### Calculated net spin moment per atom and volume per atom of crystals that contain niobium

For 11 crystals that contain niobium, the net spin moment per atom and volume per atom were calculated with PBE in VASP and are given below.

```
crystal       structure  net moment per atom (μB)  volume per atom (Å³)
Ta2NbMn8Al         P3m1                      0.00                  12.9
NbNiSi             Pnma                      0.00                  13.7
Nb6Ni16Ge7        Fm-3m                      0.00                  13.0
Nb7Mn6B6C2         P6/m                      0.00                  10.8
Nb6Ni16SiGe6      Fm-3m                      0.00                  12.9
Nb3Fe3Si5Ge        Immm                      0.00                  13.5
Sc2Nb2Fe4Si7     I4/mmm                      0.10                  13.7
Li2NbOsO6            R3                      0.23                  10.6
Nb2VNi9          P6_3mc                      0.24                  12.2
NbCo2          P6_3/mmc                      0.40                  12.7
NbMn3Ag2C         Fd-3m                      1.18                  14.5
```

The largest volume per atom belongs to NbMn3Ag2C and the smallest volume per atom to Li2NbOsO6. The net spin moment per atom does not follow the volume per atom in any clear way. Splitting the table into the 4 crystals that contain silicon and the rest gives mean volumes per atom of 13.4 Å³ and 12.4 Å³.

Slightly too large volumes, and hence slightly too low densities, are usual for PBE. These calculations do not show whether all of these crystals can be made. Some exist only on paper.